# Computed mean nearest-neighbour distance and formation energy for a set of crystals of three elements

The following table contains calculated mean nearest-neighbour distance and formation energy for 11 crystals of three elements. All calculations used PBE+D3 and were run in CP2K.

\begin{tabular}{lrrr}
\hline
crystal & structure & mean nearest-neighbour distance (Å) & formation energy (eV/atom) \\
\hline
Ga3InN4 & Amm2 & 1.99 & -0.3659 \\
GePb3C2 & Cm & 2.39 & 1.2025 \\
Al4Sb3P & R3m & 2.56 & -0.2408 \\
RbNa3F4 & Imma & 2.44 & -2.6492 \\
Zn4P2S & P4/mmm & 2.48 & -0.0673 \\
Zn4Te3Se & P-4m2 & 2.59 & -0.4858 \\
Si3Ge3N8 & R3 & 1.77 & -0.5392 \\
LiAlBr4 & P-4m2 & 2.50 & -1.1931 \\
Ca2CdGe & Fmmm & 3.16 & -0.5031 \\
Sr2CuO3 & Immm & 2.15 & -2.1242 \\
Cd3Te2Se & Cm & 2.75 & -0.4846 \\
\hline
\end{tabular}

For the crystals considered here, knowing the formation energy gives little indication of the mean nearest-neighbour distance. The mean nearest-neighbour distance ranges from 1.77 Å for Si3Ge3N8 to 3.16 Å for Ca2CdGe.